### Calculated density and maximum zone-centre phonon frequency without LO shift for crystals of space group P3m1 that contain selenium

For 9 crystals of space group P3m1 that contain selenium, the density and maximum zone-centre phonon frequency without LO shift given here were computed at the PET-OMAD-S level using UPET 0.3.1. The mean atomic mass column follows from the formula of each crystal and is included for reference.

| crystal | density (g/cm³) | mean atomic mass (u) | max. phonon at Γ, no LO shift (cm⁻¹) |
|---|---|---|---|
| Mg3CdSe2S2 | 3.410 | 51 | 351.1 |
| Cd3SnTeSe3 | 5.454 | 103 | 178.7 |
| Ge2SnSe2S | 5.574 | 76 | 224.6 |
| Zn3Te2Se | 5.621 | 88 | 214.6 |
| Cd2PbSe3 | 5.930 | 111 | 190.6 |
| ZnPb3Se4 | 6.396 | 125 | 200.3 |
| Cu3TeSe2 | 6.478 | 79 | 226.4 |
| ReWTeSe9 | 6.532 | 101 | 292.4 |
| AuSbSe2 | 6.856 | 119 | 200.3 |

The highest maximum zone-centre phonon frequency without LO shift in the table belongs to Mg3CdSe2S2 (351.1 cm⁻¹), and the lowest to Cd3SnTeSe3 (178.7 cm⁻¹). Taken as a whole, the entries with a higher mean atomic mass show a lower maximum zone-centre phonon frequency without LO shift in most cases. A case that does not fit is the comparison of ZnPb3Se4 (mean atomic mass 125 u, maximum zone-centre phonon frequency without LO shift 200.3 cm⁻¹) with Cd3SnTeSe3 (mean atomic mass 103 u, maximum zone-centre phonon frequency without LO shift 178.7 cm⁻¹), where the higher mean atomic mass is accompanied by a higher maximum zone-centre phonon frequency without LO shift.